Calculated density of states near the Fermi level and Fermi velocity for crystals of two elements

With PBE+D3(BJ) in Quantum ESPRESSO 7.5, the density of states near the Fermi level and Fermi velocity were calculated for 8 crystals of two elements. The results are listed in the table. A separate method, PBE, was used earlier to relax the structures. The mean atomic mass is not a result of the calculations. It follows from the formula.

| crystal | structure | mean atomic mass (u) | DOS within 0.2 eV of the Fermi level (states/eV per atom) | mean Fermi velocity (×10⁵ m/s) |
|---|---|---|---|---|
| NaS | NiAs type | 28 | 0.764 | 4.09 |
| AlAs | rock salt | 51 | 0.423 | 7.44 |
| Al2In | I4/mmm | 56 | 0.415 | 12.16 |
| LiCd | WC type | 60 | 0.415 | 9.48 |
| CaGe2 | I4/mmm | 62 | 0.438 | 8.65 |
| InAs | rock salt | 95 | 0.604 | 8.08 |
| LiHg | WC type | 104 | 0.431 | 9.24 |
| CdTe | rock salt | 120 | 0.448 | 5.54 |

- A tendency is seen between density of states near the Fermi level and Fermi velocity. Where the density of states near the Fermi level is higher, the Fermi velocity is mostly lower.
- Against this tendency, the Fermi velocity of CaGe2 (8.65 ×10⁵ m/s) is higher than that of AlAs (7.44 ×10⁵ m/s), although CaGe2 has a higher density of states near the Fermi level (0.438 states/eV per atom against 0.423 states/eV per atom).
- Of all entries, the Fermi velocity of Al2In is highest (12.16 ×10⁵ m/s). That of NaS is lowest (4.09 ×10⁵ m/s).
- A close pair in density of states near the Fermi level is formed by AlAs and Al2In, with 0.423 states/eV per atom and 0.415 states/eV per atom. In Fermi velocity they are clearly apart: 7.44 ×10⁵ m/s and 12.16 ×10⁵ m/s.